**Crystals of space group R3m: Young's modulus and elastic constant C11**

Each of the 10 crystals of space group R3m in this table has its Young's modulus and elastic constant C11 given, calculated with rigid-ion Morse in LAMMPS.

```
crystal    Young's modulus (GPa)  C11 (GPa)
ScZnAlO4                  193.06      295.1
MgSc2O4                   141.17      264.7
CaZnO2                    167.34      111.8
Mg2Zn3O5                   95.65      207.4
Mg2Zn5O7                   98.30      212.4
MgCo4O5                    88.85      183.8
Mg3Zn4O7                   94.98      206.2
MgZn6O7                   101.70      219.0
CaZnFe4O8                 169.46      278.2
MgZnO2                     93.45      203.1
```

The elastic constant C11 ranges from 111.8 GPa for CaZnO2 up to 295.1 GPa for ScZnAlO4. Crystals with a higher Young's modulus mostly have a higher elastic constant C11 too.

Compare CaZnO2 and Mg2Zn3O5. The Young's modulus of CaZnO2 is higher, 167.34 GPa against 95.65 GPa, but its elastic constant C11 is lower: 111.8 GPa against 207.4 GPa. The Young's modulus of CaZnO2 is 167.34 GPa, that of CaZnFe4O8 169.46 GPa, close to each other. Yet the elastic constant C11 is 111.8 GPa for CaZnO2 and 278.2 GPa for CaZnFe4O8.